For 13 films that contain aluminium, the surface energy and mean nearest-neighbour distance given below were calculated with PET-MAD-S 1.6 using UPET 0.3.1.

| crystal | crystal structure | film | surface energy (J/m²) | mean nearest-neighbour distance (Å) |
|---|---|---|---|---|
| AlCo(110) | CsCl type | 8.1 Å | 2.428 | 2.4026 |
| AlB2PN2(100) | Imm2 | 7.7 Å | 1.671 | 1.5427 |
| TiTaAl3Ag(010) | Amm2 | 6.0 Å | 1.976 | 2.7461 |
| AlCuTe2(11-20) | R-3m | 8.0 Å | 0.085 | 2.4750 |
| NbAl2Ru3(10-10) | P-3m1 | 15.0 Å | 2.929 | 2.5798 |
| AlGa4InAs2P4(010) | Cm | 11.9 Å | 0.833 | 2.3783 |
| AlCu(11-20) | WC type | 6.9 Å | 1.348 | 2.4794 |
| LaAl2BiO6(100) | I-42m | 10.7 Å | 1.433 | 1.9680 |
| LiAl3(100) | I4/mmm | 10.1 Å | 0.986 | 2.7797 |
| AlInAsP(11-20) | P3m1 | 6.2 Å | 0.698 | 2.4245 |
| ScAl2P3(11-20) | P-6m2 | 7.3 Å | 0.853 | 2.4107 |
| Al4C3(11-20) | R-3m | 6.7 Å | 1.947 | 1.9443 |
| Al4CuPt(110) | Cmme | 4.4 Å | 1.270 | 2.5368 |

Among the crystals listed, LiAl3(100) has the largest mean nearest-neighbour distance, at 2.7797 Å, and AlB2PN2(100) the smallest mean nearest-neighbour distance, at 1.5427 Å. The table shows no clear relation between the surface energy and the mean nearest-neighbour distance. Although their surface energy is almost equal (1.976 J/m² for TiTaAl3Ag(010), 1.947 J/m² for Al4C3(11-20)), the two crystals differ markedly in mean nearest-neighbour distance, with 2.7461 Å and 1.9443 Å.